Calculated gap between filled and empty levels and defect formation energy of point defects in crystals that contain silicon

This entry collects 15 point defects in crystals that contain silicon. For each one, the gap between filled and empty levels and defect formation energy were calculated with LDA, and the runs were done in VASP.

| crystal | crystal structure | defect | gap between filled and empty levels (eV) | defect formation energy (eV) |
|---|---|---|---|---|
| MgSiO3 | R-3 | Si-on-Mg antisite, cell of 40 atoms | 2.9 | 6.14 |
| Si3GeO8 | C2 | Ge-on-Si antisite (site 2 of 2), cell of 24 atoms | 4.3 | 3.71 |
| TaAlSi2O8 | I-4m2 | O interstitial, cell of 25 atoms | 3.2 | 1.81 |
| Ge2SiN4 | Pm | Ge-on-Si antisite (site 2 of 2), cell of 28 atoms | 3.1 | 2.38 |
| Si14GeSn | P-42m | Si vacancy (site 5 of 5), cell of 31 atoms | 0.0 | 3.52 |
| Si2GeSn | Pmm2 | Sn vacancy, +2% biaxial strain in the (001) plane, cell of 31 atoms | 0.0 | 2.86 |
| SiGeO4 | Pc | Ge-on-Si antisite, cell of 24 atoms | 4.2 | 3.63 |
| SiSn | Imm2 | Si-on-Sn antisite (site 3 of 3), cell of 30 atoms | 0.0 | −0.34 |
| SiGeN2O | Cc | Ge-on-Si antisite, cell of 30 atoms | 3.8 | 2.89 |
| Si4Ge5Sn | Cm | Si-on-Ge antisite (site 4 of 5), cell of 30 atoms | 0.3 | 0.05 |
| La2Si3O9 | P6_3/m | La vacancy, cell of 27 atoms | 0.0 | 15.85 |
| Si3N4 | P6_3/m | Li interstitial, cell of 29 atoms | 0.0 | 1.92 |
| Si7Ge | R3m | H interstitial, cell of 33 atoms | 0.0 | 1.32 |
| Si2Ge | P3m1 | Si-on-Ge antisite (site 2 of 4), cell of 48 atoms | 0.4 | −0.03 |
| SiGe2Sn | P-4m2 | Sn interstitial, cell of 33 atoms | 0.0 | 2.90 |

If you separate out the 6 crystals that contain oxygen, their mean gap between filled and empty levels comes to 3.1 eV. The remaining crystals have a mean of 0.4 eV. There is no clear trend linking the gap between filled and empty levels to the defect formation energy in this set.